Calculations with LDA+U in the unnamed plane-wave code were carried out for 9 crystals that contain oxygen. The table lists the resulting mean nearest-neighbour distance, effective electron mass and effective hole mass.

| crystal | structure | mean nearest-neighbour distance (Å) | electron mass (mₑ) | hole mass (mₑ) |
|---|---|---|---|---|
| LiYO2 | P6_3/mmc | 1.875 | 0.50 | 1.305 |
| CrWO6 | Pm | 1.667 | 1.12 | 2.499 |
| MgZnSn6O8 | P1 | 2.075 | 0.45 | 1.014 |
| MgSn3O4 | P-1 | 2.072 | 0.48 | 1.085 |
| La2MgHfO6 | R-3 | 2.102 | 2.27 | 1.041 |
| ScTaVAlO8 | I-4 | 1.856 | 1.05 | 1.542 |
| TiSiO4 | Cmmm | 1.808 | 0.90 | 1.641 |
| La2MgSiO6 | R-3 | 1.939 | 0.88 | 1.755 |
| ZnSnO3 | R32 | 2.012 | 0.20 | 1.734 |

The mean nearest-neighbour distance ranged from 1.667 Å for CrWO6 to 2.102 Å for La2MgHfO6. In most cases, the crystals with the larger effective hole mass showed the smaller mean nearest-neighbour distance. The trend did not hold for La2MgSiO6 compared with ScTaVAlO8. Although La2MgSiO6 had the larger effective hole mass (1.755 mₑ versus 1.542 mₑ), its mean nearest-neighbour distance (1.939 Å) was larger than that of ScTaVAlO8 (1.856 Å).